Maximum zone-centre phonon frequency without LO shift, elastic constant C11, elastic constant C12 and elastic constant C44 computed for a set of crystals that contain gallium

Computed values of the maximum zone-centre phonon frequency without LO shift, elastic constant C11, elastic constant C12 and elastic constant C44 are given for 13 crystals that contain gallium. We used SevenNet-0 within SevenNet 0.13.0.

| crystal | structure | max. phonon at Γ, no LO shift (cm⁻¹) | C11 (GPa) | C12 (GPa) | C44 (GPa) |
|---|---|---|---|---|---|
| AlGaInN3 | I4mm | 651 | 400 | 21.31 | 81.0 |
| CaGaAsO | P6_3mc | 522 | 86 | 32.44 | 22.6 |
| Ga2In3P5 | R3m | 335 | 97 | 42.42 | 24.5 |
| Ga5SbP4 | I-4m2 | 322 | 103 | 42.78 | 27.5 |
| AlGaIn3P5 | R3m | 391 | 103 | 44.77 | 25.1 |
| K2GaCuCl6 | Fm-3m | 279 | 9 | 49.29 | 15.8 |
| Al2GaIn2P5 | R3m | 408 | 113 | 50.52 | 25.9 |
| GaAlP2 | R3m | 374 | 121 | 58.54 | 26.1 |
| LaGaIn | P-6m2 | 168 | 67 | 62.75 | 9.6 |
| Ga2In3As3N2 | R3m | 495 | 35 | 100.22 | 11.7 |
| MgScGaO4 | R3m | 642 | 233 | 118.48 | 64.8 |
| ScGaCuC2 | P-4m2 | 516 | 187 | 166.07 | 36.4 |
| Li2GaBC2 | P-6m2 | 805 | 210 | 246.41 | 35.8 |

The maximum zone-centre phonon frequency without LO shift spans from 168 cm⁻¹ for LaGaIn to 805 cm⁻¹ for Li2GaBC2. In most cases, the crystals with a higher maximum zone-centre phonon frequency without LO shift also have a higher elastic constant C11. The trend does not hold for CaGaAsO and GaAlP2. CaGaAsO has a maximum zone-centre phonon frequency without LO shift of 522 cm⁻¹, which is higher than the 374 cm⁻¹ of GaAlP2. Its elastic constant C11 of 86 GPa is still lower than the 121 GPa of GaAlP2. Consider AlGaInN3 and MgScGaO4. Their maximum zone-centre phonon frequencies without LO shift are close (651 cm⁻¹ and 642 cm⁻¹). Their elastic constants C11 are clearly different (400 GPa and 233 GPa).

These calculations do not show whether all of these crystals can be made. Some exist only on paper.